Scope: 10 crystals of space group I4mm that contain molybdenum. Quantities: mean nearest-neighbour distance and density of states near the Fermi level. Method: PBEsol, run in Quantum ESPRESSO 7.5. Unlike the other columns, the mean atomic mass is fixed by the formula alone.

| crystal | mean atomic mass (u) | mean nearest-neighbour distance (Å) | DOS within 0.2 eV of the Fermi level (states/eV per atom) |
|---|---|---|---|
| HfMoGe | 115.7 | 2.75 | 0.44 |
| Ta2WMo2 | 147.5 | 2.73 | 0.50 |
| Ti3W2MoSi3 | 76.8 | 2.64 | 0.81 |
| Pd3W2MoSi3 | 96.3 | 2.62 | 0.85 |
| VAlMo | 58.0 | 2.61 | 0.65 |
| MnAlMo | 59.3 | 2.50 | 0.46 |
| NiMoGe | 75.8 | 2.49 | 0.71 |
| VMoSe5 | 77.4 | 2.31 | 0.67 |
| VMoS5 | 43.9 | 2.19 | 0.63 |
| VMoO5 | 32.4 | 1.80 | 0.29 |

Most crystals with a larger mean nearest-neighbour distance also show a higher mean atomic mass. VAlMo departs from the tendency relative to VMoSe5: a larger mean nearest-neighbour distance (2.61 Å against 2.31 Å) with a lower mean atomic mass (58.0 u against 77.4 u).

The mean nearest-neighbour distance is largest for HfMoGe, at 2.75 Å, and smallest for VMoO5, at 1.80 Å. Series with one element exchanged down a group: VMoO5 1.80 Å, VMoS5 2.19 Å, VMoSe5 2.31 Å. The mean nearest-neighbour distance rises at each step.